The surface energy and minimum direct gap shown here were calculated for 11 films with (100) faces that contain sulfur with VASP at the PBEsol level.

```
crystal       crystal structure    film  surface energy (J/m²)  minimum direct gap (eV)
Ba2ZrS4(100)             I4/mmm   7.4 Å                  0.544                    1.072
HfSnS4(100)                P2_1  12.4 Å                  0.525                    0.632
MgZn3S4(100)             Pmn2_1   9.6 Å                  0.490                    2.734
LiGaS2(100)              Pmn2_1   5.7 Å                  0.434                    2.291
Zn3SeS2(100)               Imm2   3.9 Å                  0.385                    2.705
LiGaSeS(100)             Pmn2_1   5.8 Å                  0.358                    2.055
CdHg4S5(100)               Imm2   6.2 Å                  0.311                    1.014
RbKS3(100)               Cmc2_1  14.7 Å                  0.271                    1.346
K2S3(100)                Cmc2_1   7.1 Å                  0.264                    1.687
RbAuS(100)                 Cmcm   9.9 Å                  0.191                    1.842
In2SeS(100)              Pmn2_1   4.0 Å                  0.165                    1.376
```

Knowing the surface energy of a crystal in this table says little about its minimum direct gap. The highest surface energy belongs to Ba2ZrS4(100) with 0.544 J/m², the lowest surface energy to In2SeS(100) with 0.165 J/m².